Density, volume per atom, formation energy and band gap of crystals of three elements

The table lists the density, volume per atom, formation energy and band gap of 13 crystals of three elements, calculated with SCAN in VASP.

```
crystal           density (g/cm³)  volume per atom (Å³)  formation energy (eV/atom)  band gap (eV)
ScPt3B (Pm-3m)               14.5                 14.70                       -0.76           0.00
Au3AsSe3 (R3c)                9.0                 23.78                       -0.09           1.27
CoPt3Si8 (R-3m)               8.1                 14.80                       -0.57           0.00
Nb3Al2Mo3 (R32)               7.9                 16.25                       -0.24           0.00
VMoN2 (Pmm2)                  7.8                  9.29                       -0.91           0.00
NbVB (P3m1)                   6.6                 12.97                       -0.23           0.00
In5As2N3 (I-4m2)              6.4                 19.95                        0.01           0.00
Cd3SeS2 (I-4m2)               5.0                 26.33                       -0.74           1.23
B5As4P (R3m)                  4.8                 13.22                       -0.17           1.34
Al4SbAs3 (P-43m)              3.9                 24.36                       -0.47           1.01
Mg3SeS2 (P-6m2)               3.2                 18.65                       -1.50           2.58
B4P3N (P-43m)                 3.1                 10.07                       -0.36           0.75
KB3H3 (Fm-3m)                 1.5                 11.92                       -0.35           5.27
```

The values of formation energy span from 0.01 eV/atom for In5As2N3 down to -1.50 eV/atom for Mg3SeS2. The table shows no clear relation between the volume per atom and the formation energy.